### Table of change in volume per atom and substitution energy for point defects in crystals that contain silicon

This table holds calculated change in volume per atom and substitution energy for 9 point defects in crystals that contain silicon. The method was MACE-MPA-0, run in MACE 0.3.16.

| crystal | crystal structure | defect | change in volume (%) | substitution energy (eV) |
|---|---|---|---|---|
| SiSn | P3m1 | Sb-doped, cell of 24 atoms | 0.0 | 0.18 |
| Si3Ge | P3m1 | As-doped, cell of 36 atoms | 0.2 | 0.14 |
| Ti3MoSi4 | Pmmm | Nb-doped, −1.5% biaxial strain in the (010) plane, cell of 32 atoms | 0.4 | -0.24 |
| RuSi | CsCl type | V-doped, cell of 32 atoms | 0.5 | 0.17 |
| TiNiSi4 | P4/mmm | Cu-doped, cell of 24 atoms | 0.8 | 1.50 |
| CoNiSi2 | Pmc2_1 | As-doped, cell of 32 atoms | 0.9 | 0.63 |
| TiSiC2 | P3m1 | Sc-doped, cell of 36 atoms | 1.3 | 0.30 |
| Si5SnC6 | P3m1 | In-doped, cell of 36 atoms | 2.7 | 2.72 |
| Si3N4 | P6_3/m | Sb-doped, cell of 28 atoms | 3.8 | 5.70 |

The substitution energy tends to follow the change in volume per atom. It is mostly higher where the change in volume per atom is larger. Check Nb-doped Ti3MoSi4 and Sb-doped SiSn for yourself. Nb-doped Ti3MoSi4 has the larger change in volume per atom (0.4 %, against 0.0 % for Sb-doped SiSn), yet its substitution energy (-0.24 eV) is lower than that of Sb-doped SiSn (0.18 eV). Sc-doped TiSiC2 and Cu-doped TiNiSi4 form another exception. Sc-doped TiSiC2 has the larger change in volume per atom, 1.3 % against 0.8 %. Its substitution energy is nonetheless lower, 0.30 eV against 1.50 eV. In change in volume per atom, Sb-doped Si3N4 leads the table with 3.8 %. Sb-doped SiSn comes last with 0.0 %.

No charged defects are included. The energies are for atom exchange with the pure elements.